### Calculated formation energy, density and mean nearest-neighbour distance for crystals that contain molybdenum

This table gives calculated values of the formation energy, density and mean nearest-neighbour distance for 11 crystals that contain molybdenum. All calculations were carried out with WC in GPAW.

| crystal | structure | formation energy (eV/atom) | density (g/cm³) | mean nearest-neighbour distance (Å) |
|---|---|---|---|---|
| WMoGe4 | P4/mmm | -0.1293 | 10.534 | 2.6776 |
| TiMoSiGe | P3m1 | -0.3606 | 6.699 | 2.5783 |
| TiMoSi2 | P-6m2 | -0.4154 | 5.669 | 2.5716 |
| W3MoO12 | I4mm | -2.1388 | 6.257 | 1.8137 |
| ZrMoSi3Ge | Amm2 | -0.3953 | 6.284 | 2.6984 |
| VMoSi3Ge | Amm2 | -0.4160 | 6.240 | 2.5938 |
| OsMo3 | Pm-3n | 0.0081 | 13.098 | 2.5476 |
| Al5Mo | P6_322 | -0.2443 | 4.194 | 2.7415 |
| NbMoGe4 | P4/mmm | -0.3002 | 8.578 | 2.7102 |
| TiAlCoMo | Pmmm | -0.2730 | 6.973 | 2.5724 |
| TaWMo2As4 | P-6m2 | 0.4402 | 8.755 | 2.4713 |

The density and the formation energy broadly move together. A crystal with a higher density will usually have a higher formation energy, though not always. Compare ZrMoSi3Ge with Al5Mo: ZrMoSi3Ge has the higher density (6.284 g/cm³ against 4.194 g/cm³) but the lower formation energy (-0.3953 eV/atom against -0.2443 eV/atom).

The formation energy ranges from -2.1388 eV/atom for W3MoO12 to 0.4402 eV/atom for TaWMo2As4. The density hardly distinguishes W3MoO12 from ZrMoSi3Ge, with 6.257 g/cm³ against 6.284 g/cm³. The formation energy, by contrast, is -2.1388 eV/atom for W3MoO12 and -0.3953 eV/atom for ZrMoSi3Ge.